### Tabulated distance to the site's neighbours, change in volume per atom and maximum atomic spin moment of point defects in crystals that contain nickel

Listed below are 13 point defects in crystals that contain nickel together with their distance to the site's neighbours, change in volume per atom and maximum atomic spin moment. These values were obtained from PBEsol calculations in VASP 6.6.1.

| crystal | crystal structure | defect | mean distance to neighbours (Å) | change in volume (%) | max. spin moment of an atom (μB) |
|---|---|---|---|---|---|
| NiPd | R-3m | 12.5% Co | 2.62 | 0.016 | 1.984 |
| Fe3Ni2 | P4/mmm | 8.33% Co | 2.46 | 0.090 | 2.670 |
| Al3CoNiIr | P4mm | 8.33% Ge | 2.70 | 0.289 | 0.491 |
| Mn2Ni5Pt | P4/mmm | 5% Cu | 2.51 | 0.305 | 3.242 |
| Fe4CoNiPt2 | Cm | 25% Ag | 2.64 | 0.448 | 2.761 |
| CsNiCl3 | P6_3/mmc | 16.7% Cu | 2.42 | 0.510 | 1.426 |
| NiAs2O4 | P4_2/mbc | Zn-doped, cell of 28 atoms | 1.85 | 0.745 | 1.503 |
| Al4CoNi3 | P4/mmm | 8.33% Pt, +1.5% biaxial strain in the (001) plane | 2.69 | 1.089 | 0.215 |
| Ni2SiO4 | spinel | Ga-doped, cell of 28 atoms | 1.87 | 1.502 | 1.514 |
| Al2CoNi | P4/mmm | Zn-doped, cell of 32 atoms | 2.53 | 1.601 | 0.478 |
| Al3CoNi2 | P-3m1 | Ga-doped, cell of 36 atoms | 2.60 | 1.813 | 0.001 |
| MnNiSb | half-Heusler | Pt-doped, cell of 24 atoms | 2.62 | 2.255 | 3.650 |
| MnNi | CsCl type | 12.5% Pt | 2.56 | 3.259 | 3.482 |

The distance to the site's neighbours and the change in volume per atom of these crystals do not appear to be related in any clear way. For Fe4CoNiPt2 with 25% Ag and Pt-doped MnNiSb, the distance to the site's neighbours differs only slightly (2.64 Å against 2.62 Å), whereas the change in volume per atom differs markedly (0.448 % against 2.255 %).